Worked example: outward shift of the neighbours and maximum shift of a host atom of carbon vacancies in crystals that contain carbon

The table below lists the outward shift of the neighbours and maximum shift of a host atom of 12 carbon vacancies in crystals that contain carbon, all calculated with PET-OMat-S in UPET.

```
crystal,crystal structure,defect,mean outward shift of neighbours (Å),max. shift of a host atom (Å)
ZrHfAl4C5,R3m,"C vacancy (site 1 of 5), cell of 32 atoms",0.140,0.18
TaC,rock salt,"C vacancy, cell of 31 atoms",0.088,0.09
TiSi5C6,P3m1,"C vacancy (site 1 of 6), cell of 47 atoms",0.006,0.16
Al4C3,R-3m,"C vacancy (5-fold site), cell of 27 atoms",0.018,0.14
TiSi4C5,R3m,"C vacancy (site 4 of 5), cell of 39 atoms",-0.069,0.08
YB2C2,P4/mbm,"C vacancy, cell of 29 atoms",0.066,0.54
TaNbC,P2/m,"C vacancy (next to 3 Nb and 3 Ta), cell of 23 atoms",0.044,0.10
Ti5AlSiC3,R3m,"C vacancy (site 1 of 3), cell of 39 atoms",0.063,0.07
TaNbC2,R-3m,"C vacancy (next to 6 Nb), cell of 31 atoms",0.068,0.07
Si6GeC5,R3,"C vacancy (site 3 of 3), cell of 23 atoms",-0.066,0.15
TiNbAlC,P-6m2,"C vacancy, cell of 31 atoms",0.036,0.06
Zr2Ta5C7,C2/m,"C vacancy (site 2 of 4), cell of 27 atoms",0.076,0.11
```

Of the crystals in the table, the C vacancy in ZrHfAl4C5 has the largest outward shift of the neighbours, 0.140 Å, and the C vacancy in TiSi4C5 has the smallest, -0.069 Å. Sorting the crystals by maximum shift of a host atom does not bring any order into the outward shift of the neighbours. The 4 crystals that contain silicon have a mean outward shift of the neighbours of -0.017 Å, the others one of 0.067 Å.